### Crystals of three elements: maximum atomic spin moment and density of states near the Fermi level

Collected here are 9 crystals of three elements together with their maximum atomic spin moment and density of states near the Fermi level, as calculated in SIESTA with LDA. The geometries were taken from an earlier relaxation with PBE, a method different from the one used here.

| crystal | structure | max. spin moment of an atom (μB) | DOS within 0.2 eV of the Fermi level (states/eV per atom) |
|---|---|---|---|
| Mn3Ni3Sn2 | Pm | 3.29 | 0.791 |
| FeAgP | P-62m | 2.56 | 0.987 |
| FePd3B2 | Fmm2 | 2.53 | 0.704 |
| FeAuP | P-62m | 2.50 | 0.910 |
| Fe3Ni3Si2 | Pmmm | 2.11 | 0.701 |
| Mn2AlP2 | Cmmm | 1.68 | 0.756 |
| MgCo4Ge | P-6m2 | 1.21 | 1.693 |
| Fe2MoB4 | Immm | 0.71 | 0.571 |
| Mn3CoN | R3m | 0.00 | 1.480 |

For these crystals, there is no evident connection between the maximum atomic spin moment and the density of states near the Fermi level.